Here we compare 10 point defects in crystals that contain tungsten. For each one the table gives the maximum gap near the Fermi level and maximum atomic spin moment. The values come from PBE calculations in SIESTA.

| crystal | crystal structure | defect | max. gap near the Fermi level (eV) | max. spin moment of an atom (μB) |
|---|---|---|---|---|
| WO3 | P4/nmm | H interstitial, cell of 33 atoms | 0.20 | 0.87 |
| W3MoO12 | P4 | W vacancy (site 2 of 3), cell of 31 atoms | 0.27 | 1.49 |
| Li2HfWO6 | R3 | Pd-doped, cell of 40 atoms | 0.63 | 0.74 |
| WSe2 | – | W-on-Se antisite, sheet, cell of 36 atoms | 0.87 | 1.27 |
| WMoPb2O8 | I-4 | Ga-doped, cell of 24 atoms | 1.24 | 0.54 |
| MgZnW2O8 | P2 | Cl-doped, cell of 24 atoms | 2.47 | 0.63 |
| BaSrMgWO6 | F-43m | Mg-on-W antisite, cell of 40 atoms | 2.52 | 0.54 |
| ZnCdW2O8 | P2 | 12.5% F | 2.73 | 0.61 |
| BaCaW2O8 | I-4 | Cl-doped, cell of 24 atoms | 2.90 | 0.71 |
| Ca2WMoO8 | I-4 | Y-doped, cell of 24 atoms | 3.31 | 0.31 |

At the top of the maximum gap near the Fermi level scale stands Y-doped Ca2WMoO8, with 3.31 eV. At the bottom stands the H interstitial in WO3, with 0.20 eV. As a rule, a larger maximum gap near the Fermi level comes with a smaller maximum atomic spin moment. The rule is a tendency, not a law. Ga-doped WMoPb2O8 has a maximum gap near the Fermi level of 1.24 eV and a maximum atomic spin moment of 0.54 μB. Cl-doped BaCaW2O8 has a larger maximum gap near the Fermi level, 2.90 eV. Its maximum atomic spin moment, 0.71 μB, is nonetheless larger. This pair goes against the trend.